Here we list defect formation energy, outward shift of the neighbours and maximum shift of a host atom for 16 sulfur vacancies. The calculations used PET-OMat-S and were run in UPET 0.3.1.

```
crystal      crystal structure                                                     defect  defect formation energy (eV)  mean outward shift of neighbours (Å)  max. shift of a host atom (Å)
MgS                  rock salt                                S vacancy, cell of 53 atoms                           1.5                                   0.0                           0.05
CdS                  rock salt                                S vacancy, cell of 31 atoms                           2.1                                   0.1                           0.10
Sc3S2                     R-3m                                S vacancy, cell of 34 atoms                           0.3                                   0.0                           0.06
GeS2                     I-42d                                S vacancy, cell of 23 atoms                           0.8                                  −0.4                           0.49
Zn2SeS                    P3m1                  S vacancy (site 2 of 3), cell of 35 atoms                           3.5                                  −0.1                           0.70
ZrTiS4                  P2_1/m        S vacancy (next to 1 Ti and 2 Zr), cell of 23 atoms                           1.9                                   0.3                           0.54
Sb2S3                        –           S vacancy (3-fold site), sheet, cell of 29 atoms                           1.0                                  −0.2                           0.65
Li3BS3                    Pnma                  S vacancy (site 2 of 2), cell of 27 atoms                           3.8                                  −0.2                           0.51
Mg3Zn5S8                    Pm                  S vacancy (site 6 of 8), cell of 31 atoms                           3.8                                  −0.2                           0.54
RuS2                      Pa-3                                S vacancy, cell of 23 atoms                           2.4                                   0.0                           0.24
MoTeS                        –                         S vacancy, sheet, cell of 35 atoms                           3.2                                   0.1                           0.14
LiNbS2                P6_3/mmc                                S vacancy, cell of 31 atoms                           3.8                                   0.0                           0.08
Pb2SeS                    R-3m                                S vacancy, cell of 27 atoms                           2.1                                   0.0                           0.13
Cd2HgS3                   P3m1                  S vacancy (site 4 of 6), cell of 35 atoms                           1.9                                  −0.2                           1.34
MgZnCd2TeS3                 Pm  S vacancy (next to 1 Cd, 2 Mg and 1 Zn), cell of 31 atoms                           3.3                                  −0.2                           0.68
PbS                  rock salt                                S vacancy, cell of 31 atoms                           2.2                                  −0.1                           0.06
```

In this table, the maximum shift of a host atom says little about the defect formation energy.

Defect energies refer to neutral defects. Any atom added or removed comes from or goes to its pure element.